Calculated mean nearest-neighbour distance and surface energy for a set of films with (10-10) faces that contain platinum

The mean nearest-neighbour distance and surface energy shown below for 12 films with (10-10) faces that contain platinum were calculated with PET-OMat-S, with every run done in UPET.

| crystal | crystal structure | film | mean nearest-neighbour distance (Å) | surface energy (J/m²) |
|---|---|---|---|---|
| PtTe(10-10) | NiAs type | 18.3 Å | 2.80 | 0.326 |
| PtTe2(10-10) | CdI2 type | 7.0 Å | 2.67 | 0.402 |
| Na2Pt(10-10) | P6_3/mmc | 12.7 Å | 2.80 | 0.458 |
| Ba2SrPt3Sb3(10-10) | R32 | 9.1 Å | 2.82 | 0.579 |
| PdPt2Sn6(10-10) | P-3m1 | 11.8 Å | 2.77 | 0.599 |
| PtSn(10-10) | NiAs type | 3.6 Å | 2.70 | 0.825 |
| AuPt(10-10) | R-3m | 4.9 Å | 2.68 | 1.192 |
| Co2PtSi6(10-10) | P-3m1 | 9.9 Å | 2.31 | 1.509 |
| Cu5Pt(10-10) | P-3m1 | 4.5 Å | 2.47 | 1.632 |
| NiCu3Pt2(10-10) | P-3m1 | 9.3 Å | 2.52 | 1.734 |
| CuPt(10-10) | R-3m | 3.9 Å | 2.56 | 1.757 |
| Al3Pt2(10-10) | P-3m1 | 3.7 Å | 2.48 | 1.802 |

At the two ends of the surface energy range stand Al3Pt2(10-10), at the top with 1.802 J/m², and PtTe(10-10), at the bottom with 0.326 J/m². Where the surface energy is higher, the mean nearest-neighbour distance is usually smaller. PdPt2Sn6(10-10) goes against the trend when set beside PtTe2(10-10). Its surface energy is higher, 0.599 J/m² against 0.402 J/m², while its mean nearest-neighbour distance is larger, 2.77 Å against 2.67 Å. The tendency fails for CuPt(10-10) and Co2PtSi6(10-10) as well. Although CuPt(10-10) is the one with the higher surface energy, at 1.757 J/m² versus 1.509 J/m², its mean nearest-neighbour distance of 2.56 Å is larger than the 2.31 Å of Co2PtSi6(10-10). Averaged over the 3 crystals that contain copper, the surface energy is 1.708 J/m². For the remaining crystals the mean is 0.855 J/m².